Heat capacity at 300 K and bulk modulus for a set of crystals that contain sodium

The heat capacity at 300 K and bulk modulus of 9 crystals that contain sodium were calculated with PBE in Quantum ESPRESSO, and the results are collected in the following table.

```
crystal               isobaric heat capacity at 300 K (J/(K·mol of atoms))  bulk modulus (GPa)
NaI (rock salt)                                                         26                15.1
NaBr (rock salt)                                                        26                19.4
Na2BrCl (P4/mmm)                                                        26                21.1
NaCl (rock salt)                                                        26                23.6
Na2S (antifluorite)                                                     24                28.0
NaLiS (half-Heusler)                                                    24                33.0
NaF (rock salt)                                                         24                44.9
Na2O (antifluorite)                                                     23                45.5
Na2HF (P4/mmm)                                                          21                33.0
```

Heat capacity at 300 K and bulk modulus are negatively correlated in this set: crystals whose heat capacity at 300 K is higher mostly have a lower bulk modulus. One exception concerns NaF and Na2HF. The heat capacity at 300 K is higher for NaF (24 J/(K·mol of atoms)) than for Na2HF (21 J/(K·mol of atoms)), whereas the bulk modulus is higher for NaF (44.9 GPa) than for Na2HF (33.0 GPa).